Table of electron affinity, minimum direct gap and ionisation energy for films with (010) faces that contain oxygen

Each row holds one of 11 films with (010) faces that contain oxygen. The columns give the electron affinity, minimum direct gap and ionisation energy, calculated with LDA in Quantum ESPRESSO. The structures used here come from an earlier relaxation with PBE.

| crystal | crystal structure | film | electron affinity (eV) | minimum direct gap (eV) | ionisation energy (eV) |
|---|---|---|---|---|---|
| SiGeO4(010) | P2_1/c | 8.7 Å | 5.974 | 2.7 | 8.69 |
| SiO2(010) | – | 9 Å, O at the surface | 5.347 | 1.6 | 6.93 |
| Ga2SiGeO7(010) | Cm | 4.1 Å | 5.969 | 0.5 | 6.51 |
| ScAl2InO6(010) | P2_1/c | 10.3 Å | 4.795 | 1.6 | 6.44 |
| SrCO3(010) | Pnma | 10.3 Å | 2.568 | 3.7 | 6.31 |
| Si4SO7(010) | – | 9 Å, S at the surface | 5.354 | 0.9 | 6.26 |
| Ta2O5(010) | Pmmn | 19.7 Å | 4.976 | 1.9 | 5.97 |
| Si4SeO7(010) | – | 9 Å, Se at the surface | 5.335 | 0.6 | 5.91 |
| Al2CO(010) | Ima2 | 7.8 Å | 3.938 | 0.5 | 4.46 |
| HfO2(010) | P2_1/c | 10.4 Å | 2.136 | 1.9 | 4.01 |
| ZrO2(010) | P2_1/c | 10.5 Å | 1.895 | 2.1 | 4.00 |

The ionisation energy and the electron affinity tend to rise together. Where the ionisation energy is higher, the electron affinity is mostly larger too. SrCO3(010) and Si4SeO7(010) form an exception. The ionisation energy of SrCO3(010) is 6.31 eV, against 5.91 eV for Si4SeO7(010). The electron affinity of SrCO3(010) is 2.568 eV, which is smaller than the 5.335 eV of Si4SeO7(010). Another exception is the pair of ScAl2InO6(010) and Si4SO7(010). ScAl2InO6(010) has the higher ionisation energy, with 6.44 eV against 6.26 eV. Yet the electron affinity of ScAl2InO6(010) is smaller, with 4.795 eV against 5.354 eV. SrCO3(010) and Si4SO7(010) agree closely in ionisation energy, with 6.31 eV and 6.26 eV. They differ clearly in electron affinity, with 2.568 eV and 5.354 eV.